### Crystals that contain boron, calculated mean nearest-neighbour distance and density

Calculations with r2SCAN in GPAW gave the mean nearest-neighbour distance and density shown here. The set covers 14 crystals that contain boron. Mean atomic mass is a property of the formula, not an output of the calculations.

```
crystal	structure	mean nearest-neighbour distance (Å)	mean atomic mass (u)	density (g/cm³)
Be2B	antifluorite	1.99	9.61	1.98
AlBPN	R3m	1.77	20.69	2.99
B2PN	P-4m2	1.74	16.65	3.17
AlBN2	Pmc2_1	1.66	16.45	3.39
FeB2	Pnma	1.83	25.82	6.02
Nb2MoB6	R-3m	1.97	38.51	7.05
NbB	rock salt	2.30	51.86	7.05
Nb5MoB3C3	P3m1	2.20	52.41	7.54
Mo3B2C	Amm2	1.90	53.58	8.12
LaRh3B2	P6/mmm	2.39	78.21	9.43
HfCo3B2	P6/mmm	2.17	62.82	10.34
FePtB	Fmmm	2.30	87.25	13.10
Ta6WB7	C2/m	2.27	96.09	13.42
YPt3B	Pm-3m	2.34	136.99	14.18
```

Of all entries, YPt3B shows the highest density, 14.18 g/cm³. At the other end is Be2B, with 1.98 g/cm³. A higher mean atomic mass usually goes with a higher density in this table. Not all pairs follow the trend. AlBPN has a higher mean atomic mass than AlBN2 (20.69 u vs. 16.45 u). Its density is lower, though: 2.99 g/cm³ vs. 3.39 g/cm³. AlBPN is less dense than AlBN2, although its atoms are heavier. The reason is volume. The volume per atom of AlBPN is 11.5 Å³. For AlBN2 it is 8.1 Å³. Density is mass over volume per atom. Mean density: 3.18 g/cm³ for the 3 crystals that contain nitrogen, 8.93 g/cm³ for the others.